Crystals of space group I4/mmm: volume per atom, Fermi velocity and density of states near the Fermi level

For 10 crystals of space group I4/mmm we calculated the volume per atom, Fermi velocity and density of states near the Fermi level with LDA in VASP 6.6.1, and the table collects those values. You get the mean atomic mass straight from the formula, so it isn't a calculated result.

| crystal | volume per atom (Å³) | mean atomic mass (u) | mean Fermi velocity (×10⁵ m/s) | DOS within 0.2 eV of the Fermi level (states/eV per atom) |
|---|---|---|---|---|
| GaRu3 | 13.255 | 93.23 | 3.61 | 1.1 |
| Cr2Al | 11.885 | 43.66 | 2.83 | 0.8 |
| Al3Mo | 14.576 | 44.22 | 3.16 | 0.7 |
| Ta2CuIr | 14.837 | 154.42 | 4.62 | 0.7 |
| CaMg2 | 26.340 | 29.56 | 6.37 | 0.6 |
| Hf2Ag | 19.261 | 154.95 | 4.86 | 0.4 |
| CaAg3 | 18.585 | 90.92 | 7.77 | 0.4 |
| PdBi2 | 23.557 | 174.79 | 8.95 | 0.4 |
| Au | 16.729 | 196.97 | 13.93 | 0.3 |
| VAl3 | 14.090 | 32.97 | 2.15 | 0.2 |

So volume per atom and Fermi velocity tend to rise together, and a larger volume per atom generally means a higher Fermi velocity. Not every crystal fits, though. CaMg2 has a volume per atom of 26.340 Å³ against 16.729 Å³ for Au, but its Fermi velocity, at 6.37 ×10⁵ m/s, is lower than the 13.93 ×10⁵ m/s of Au.